### Crystals that contain indium: band gaps

This table gives calculated values of the band gaps for 9 crystals that contain indium. The calculations used MS2 as implemented in VASP 6.6.1. The crystal structures had been relaxed with r2SCAN before these calculations. The mean atomic mass requires no calculation beyond the formula, so it is not a computed result.

```
crystal            mean atomic mass (u)  band gap (eV)
GaIn2Sb3 (P3m1)                     111            0.0
In2BSb3 (P-3m1)                     101            0.0
InPd2Ge (Pmn2_1)                    100            0.0
Al3InSb4 (I-42m)                     85            1.3
In4AsP3 (P-43m)                      78            0.7
InP (zinc blende)                    73            1.0
GaIn2P3 (P3m1)                       65            1.1
GaInN2 (R3m)                         53            0.2
Al3InP4 (I-42m)                      40            2.0
```

There is a tendency for the mean atomic mass to be lower where the band gap is larger. One counterexample is Al3InSb4, whose band gap of 1.3 eV is larger than that of GaInN2 (0.2 eV), although its mean atomic mass, 85 u, is higher than the 53 u of GaInN2. Of the crystals listed, 4 contain phosphorus. Their mean band gap is 1.2 eV, while that of the others is 0.3 eV.